### Calculated volume per atom and Fermi velocity for crystals that contain selenium

Using VASP with PBE, the volume per atom and Fermi velocity were calculated for 6 crystals that contain selenium, and the results are collected in the table below.

```
crystal            volume per atom (Å³)  mean Fermi velocity (×10⁵ m/s)
EuSe (rock salt)                   28.3                            1.42
LiSnTeSe (R3m)                     25.3                            6.05
NdSe (rock salt)                   27.4                            1.12
NiCuSe2 (P3m1)                     19.9                            3.65
Mn2TeSe (P-6m2)                    21.3                            3.60
GaCuTeSe (P4/mmm)                  21.0                            7.02
```

The Fermi velocity and the volume per atom tend to move in opposite directions, so a higher Fermi velocity usually comes with a smaller volume per atom. EuSe and NdSe go against this tendency. EuSe has the higher Fermi velocity of the two (1.42 ×10⁵ m/s against 1.12 ×10⁵ m/s), but its volume per atom (28.3 Å³) is larger than that of NdSe (27.4 Å³). Of the crystals in the table, EuSe has the largest volume per atom, at 28.3 Å³, and NiCuSe2 has the smallest volume per atom, at 19.9 Å³.